### A table of density and volume per atom for crystals of three elements

We calculated the density and volume per atom for 9 crystals of three elements and collected the results in the table below. The method was SevenNet-0, and the program was SevenNet. The mean atomic mass depended only on the formula, so it was not part of the calculated results.

<table>
<tr><th>crystal</th><th>structure</th><th>density (g/cm³)</th><th>mean atomic mass (u)</th><th>volume per atom (Å³)</th></tr>
<tr><td>CoNi2Pt</td><td>P2/m</td><td>12.58</td><td>93</td><td>12.26</td></tr>
<tr><td>Ta2CS</td><td>R-3m</td><td>12.23</td><td>101</td><td>13.78</td></tr>
<tr><td>Ta2VN3</td><td>P-6m2</td><td>12.02</td><td>76</td><td>10.47</td></tr>
<tr><td>Li2GaPt</td><td>F-43m</td><td>8.21</td><td>70</td><td>14.09</td></tr>
<tr><td>Ga3In2Sb5</td><td>R3m</td><td>5.33</td><td>105</td><td>32.61</td></tr>
<tr><td>ScGaO3</td><td>R-3</td><td>4.92</td><td>33</td><td>10.99</td></tr>
<tr><td>GaAlAs2</td><td>P3m1</td><td>4.32</td><td>62</td><td>23.70</td></tr>
<tr><td>Al4AsP3</td><td>R-3m</td><td>3.43</td><td>34</td><td>16.70</td></tr>
<tr><td>SrMgCl4</td><td>Cmc2_1</td><td>2.71</td><td>42</td><td>25.94</td></tr>
</table>

The highest density in the table belonged to CoNi2Pt, with 12.58 g/cm³, and the lowest to SrMgCl4, with 2.71 g/cm³. When we sorted the crystals by mean atomic mass, the density mostly rose along with it: where the mean atomic mass was higher, the density was usually higher too.

Not all crystals followed this. Compared with CoNi2Pt, Ga3In2Sb5 had a higher mean atomic mass, 105 u against 93 u, and still a lower density, 5.33 g/cm³ against 12.58 g/cm³. Each atom in Ga3In2Sb5 took up 32.61 Å³, while each atom in CoNi2Pt took up 12.26 Å³. This difference in volume was why Ga3In2Sb5 was the less dense crystal, even with its heavier atoms, because density is the mean atomic mass over the volume per atom. Likewise, SrMgCl4 had a higher mean atomic mass than ScGaO3 (42 u versus 33 u). Its density, however, was lower: we obtained 2.71 g/cm³ for SrMgCl4 and 4.92 g/cm³ for ScGaO3. SrMgCl4 turned out less dense than ScGaO3 even though its atoms were heavier. This was because the volume per atom of SrMgCl4 was 25.94 Å³, compared with 10.99 Å³ for ScGaO3. Since density equals mean atomic mass over volume per atom, the larger volume outweighed the higher mass.